## Ionisation energy, minimum direct gap and electron affinity of films with (111) faces from calculation

Calculations with PBE in ABINIT 10.8.3 supplied the ionisation energy, minimum direct gap and electron affinity shown here for 6 films with (111) faces.

```
crystal        crystal structure                    film  ionisation energy (eV)  minimum direct gap (eV)  electron affinity (eV)
Rb2SnBr6(111)              Fm-3m                   6.4 Å                     6.4                     1.68                   4.747
Cs2SnCl6(111)              Fm-3m                   6.2 Å                     6.8                     2.82                   4.027
Si(111)                  diamond         9.4 Å, H-capped                     4.8                     1.75                   3.694
PbF2(111)               fluorite                  13.8 Å                     6.7                     4.37                   2.413
SrH2(111)               fluorite                   6.8 Å                     4.4                     3.18                   2.178
Rb2S(111)                      –  9 Å, Rb at the surface                     2.9                     1.87                   1.186
```

- Cs2SnCl6(111) has the highest ionisation energy in the table, at 6.8 eV, and Rb2S(111) the lowest, at 2.9 eV.
- Crystals with a higher ionisation energy mostly have a larger electron affinity as well, though not without exceptions.
- Consider Cs2SnCl6(111) and Rb2SnBr6(111). Although the ionisation energy of Cs2SnCl6(111) is higher (6.8 eV against 6.4 eV), its electron affinity is smaller: 4.027 eV against 4.747 eV.
- For Cs2SnCl6(111) and PbF2(111), the ionisation energy hardly differs (6.8 eV against 6.7 eV), while the electron affinity does (4.027 eV against 2.413 eV).